Crystals of space group P4/mmm: maximum zone-centre phonon frequency without LO shift and density

This covers 14 crystals of space group P4/mmm. The maximum zone-centre phonon frequency without LO shift and density in the table were all obtained from MACE-MPA-0 calculations in MACE.

```
crystal    max. phonon at Γ, no LO shift (cm⁻¹)  density (g/cm³)
TaFePb2O6                                   671            9.342
In2Pt8Te                                    163           16.539
FeAuPd6                                     204           12.007
CoNiP2                                      283            6.512
ZrHfO4                                      662            8.274
LiZr2PO6                                    763            3.754
TiNiSi2                                     339            5.389
SrCu3O4                                     535            5.133
FeCoNi6                                     264            8.754
PtMo                                        168           15.678
Ti2AlBiO6                                   675            5.743
Cu6PbSb                                     159            9.764
Sr2RuBiO6                                   609            6.512
Ba2MoPbO6                                   552            6.999
```

As a rule, a higher density goes along with a lower maximum zone-centre phonon frequency without LO shift in this table, though it doesn't hold for every pair. TaFePb2O6 doesn't fit that tendency. Its density is higher than that of TiNiSi2 (9.342 g/cm³ against 5.389 g/cm³), yet its maximum zone-centre phonon frequency without LO shift is higher (671 cm⁻¹ against 339 cm⁻¹). Likewise for ZrHfO4 and SrCu3O4, the density is higher for ZrHfO4 (8.274 g/cm³, compared with 5.133 g/cm³ for SrCu3O4), and still the maximum zone-centre phonon frequency without LO shift of ZrHfO4 is higher (662 cm⁻¹, compared with 535 cm⁻¹). For the 7 crystals that contain oxygen, the mean maximum zone-centre phonon frequency without LO shift is 638 cm⁻¹. For all the others it is 226 cm⁻¹.